The energy above the bulk and band gap given here for 17 sheets that contain oxygen were obtained by calculation, using LDA as implemented in SIESTA 5.4.2.

```
crystal,form,energy above the bulk (J/m²),band gap (eV)
YIO,2 layers,0.2,3.339
In2BrClO2,single layer,0.2,2.404
TaNbO4,single layer,0.3,0.000
TiBrO,2 layers,0.3,0.000
MgPbO2,4 layers,0.3,1.391
CuSn3O4,2 layers,0.4,0.000
MgSn3O4,single layer,0.4,2.684
ZnSn3O4,2 layers,0.4,1.135
SnPb2O3,single layer,0.4,2.354
WMo3O12,single layer,0.5,0.000
CdSn5O6,single layer,0.6,1.754
SnO,5 layers,0.6,0.000
Sn3PbO4,2 layers,0.6,0.924
LiHO,4 layers,0.6,4.248
CdSn3O4,2 layers,0.6,0.506
Bi2S2O,2 layers,0.6,0.608
PbSeO3,single layer,0.9,3.501
```

There is no clear connection between the band gap and the energy above the bulk among these crystals.